6 crystals of space group Pmm2 were calculated with revPBE in GPAW. The table gives their band gap, lattice parameter c and volume per atom.

```
crystal   band gap (eV)  c (Å)  volume per atom (Å³)
VWC2                0.0  5.003                10.087
Al4As3P             1.4  5.707                23.246
Al4SbAs3            0.9  5.884                25.528
ZnCdSeS             0.9  5.923                25.296
ScAlAsP             0.9  6.025                25.219
AlBiAsP             0.0  6.390                28.620
```

As a rule, the entries with larger volumes per atom also show larger lattice parameters c. Compare Al4SbAs3 with ScAlAsP: volume per atom 25.528 Å³ and 25.219 Å³, lattice parameter c 5.884 Å and 6.025 Å. Here the larger volume per atom comes with the smaller lattice parameter c.

With revPBE, calculated band gaps tend to fall below the measured values.